### Calculated distance to the site's neighbours and density of states near the Fermi level of point defects in crystals that contain carbon

Below are 17 point defects in crystals that contain carbon with their distance to the site's neighbours and density of states near the Fermi level. The values come from HSE06 calculations run in the unnamed plane-wave code.

| crystal | crystal structure | defect | mean distance to neighbours (Å) | DOS within 0.4 eV of the Fermi level (states/eV per atom) |
|---|---|---|---|---|
| Zr5Ga2C3 | R-3m | Ge-doped, cell of 30 atoms | 3.1416 | 0.23 |
| Ti5Al2C3 | R-3m | Ga-doped, cell of 40 atoms | 2.9607 | 0.25 |
| Ga2Mo2C | P6_3/mmc | Ge-doped, cell of 40 atoms | 2.8685 | 0.29 |
| Ti2GaC | P6_3/mmc | 25% Si | 2.7042 | 0.36 |
| Cr23C6 | Fm-3m | W-doped, cell of 29 atoms | 2.5895 | 0.51 |
| Nb2AlMo2C3 | P6_3/mmc | 16.7% P | 2.5627 | 0.42 |
| HfC | rock salt | 6.25% F | 2.4535 | 0.15 |
| TaC | rock salt | Na-doped, cell of 54 atoms | 2.2922 | 0.22 |
| Ti8C5 | R-3m | 12.5% Zr | 2.2606 | 0.34 |
| Ti2AlC | P6_3/mmc | Hf-doped, cell of 32 atoms | 2.2031 | 0.27 |
| TiC | rock salt | Nb-doped, cell of 54 atoms | 2.1755 | 0.11 |
| Ti7TaC4 | R3m | Nb-doped, cell of 48 atoms | 2.1417 | 0.36 |
| Ta4Nb4CN3 | P3m1 | W-doped, cell of 48 atoms | 2.1396 | 0.32 |
| GaMo2C | P6_3/mmc | W-doped, cell of 32 atoms | 2.0922 | 0.44 |
| Ta2GaC | P6_3/mmc | V-doped, cell of 32 atoms | 2.0634 | 0.30 |
| Sc2C | CdI2 type | W-doped, cell of 27 atoms | 2.0322 | 0.59 |
| YC2 | I4/mmm | N-doped, cell of 24 atoms | 1.3118 | 0.20 |

Ge-doped Zr5Ga2C3 has the largest distance to the site's neighbours in the table, 3.1416 Å. The smallest distance to the site's neighbours belongs to N-doped YC2, at 1.3118 Å. Sorted by density of states near the Fermi level, the crystals show no orderly pattern in their distances to the site's neighbours.